**Table of band gap and ionisation energy for sheets that contain tungsten**

For 6 sheets that contain tungsten the band gap and ionisation energy were computed with HSE06, using VASP, and the results are listed below. For the structures themselves, a relaxation with PBE+D3(BJ) was done first, and these calculations start from it.

```
crystal                     form  band gap (eV)  ionisation energy (eV)
WS2        turned 180°, S over S          2.275                    5.92
WS3                     2 layers          1.628                    6.21
WSe2                    2 layers          1.813                    5.37
Cu2WS4              single layer          2.516                    6.43
W2TeSe3                 2 layers          1.525                    4.84
WMoTe2Se2           single layer          1.787                    5.24
```

The ionisation energy and the band gap broadly move together here. A higher ionisation energy usually means a larger band gap, though not in every case. The trend does not hold everywhere. WS3 has a higher ionisation energy than WSe2 (6.21 eV vs. 5.37 eV), and still its band gap (1.628 eV) is smaller than that of WSe2 (1.813 eV). If you take only the 3 crystals that contain sulfur, their mean ionisation energy is 6.19 eV. For the others it is 5.15 eV.